Computed maximum zone-centre phonon frequency without LO shift and volume per atom for crystals that contain copper

The table lists the maximum zone-centre phonon frequency without LO shift and volume per atom of 11 crystals that contain copper, calculated with MACE-MPA-0 in MACE.

```
crystal       structure  max. phonon at Γ, no LO shift (cm⁻¹)  volume per atom (Å³)
Cu2O       antifluorite                                115.73                 11.55
Al3Cu2Pt           Fmm2                                352.45                 14.37
NiCuPdSn           Pmmm                                204.68                 14.55
Li2TlCuO2          I4mm                                573.04                 12.81
Ni2Cu3             Immm                                236.74                 11.52
CuIr2P2I2         F-43m                                334.77                 21.72
ZnCu2SnO4         P-3m1                                658.25                 13.71
Mn3Cu2O5           R-3m                                378.67                 10.65
NiCu2Sn            Ama2                                207.71                 13.88
CoCuIr4O8         F-43m                                483.47                 11.73
Al2CuPt2           P3m1                                327.07                 16.06
```

The largest volume per atom belongs to CuIr2P2I2 (21.72 Å³), the smallest to Mn3Cu2O5 (10.65 Å³). We find no clear link between the maximum zone-centre phonon frequency without LO shift and the volume per atom in this set. For the 5 crystals that contain oxygen, the mean volume per atom comes to 12.09 Å³. The remaining crystals average 15.35 Å³.